Computed maximum atomic spin moment, lattice parameter a and density for crystals of space group Pa-3

For 8 crystals of space group Pa-3, the table gives the maximum atomic spin moment, lattice parameter a and density as rev-vdW-DF2 calculations in VASP 6.6.1 yield them.

| crystal | max. spin moment of an atom (μB) | a (Å) | density (g/cm³) |
|---|---|---|---|
| TiTe2 | 0.2 | 6.81 | 6.37 |
| MnS2 | 1.1 | 5.50 | 4.76 |
| MoSe2 | 1.7 | 6.25 | 6.89 |
| MoTe2 | 1.7 | 6.72 | 7.67 |
| CrS2 | 2.3 | 5.69 | 4.19 |
| CrSe2 | 2.4 | 6.05 | 6.31 |
| CrTe2 | 2.7 | 6.58 | 7.16 |
| MnTe2 | 3.2 | 6.60 | 7.17 |

MnS2 has the smallest lattice parameter a of the set and TiTe2 the largest, with 5.50 Å and 6.81 Å. The density and the lattice parameter a mostly rise together in this table. One exception involves CrTe2 and TiTe2. Although CrTe2 has the higher density, with 7.16 g/cm³ against 6.37 g/cm³, its lattice parameter a of 6.58 Å is smaller than that of TiTe2, 6.81 Å. Replacing one element by the next in its group raises the lattice parameter a each time: CrS2 5.69 Å, CrSe2 6.05 Å, CrTe2 6.58 Å.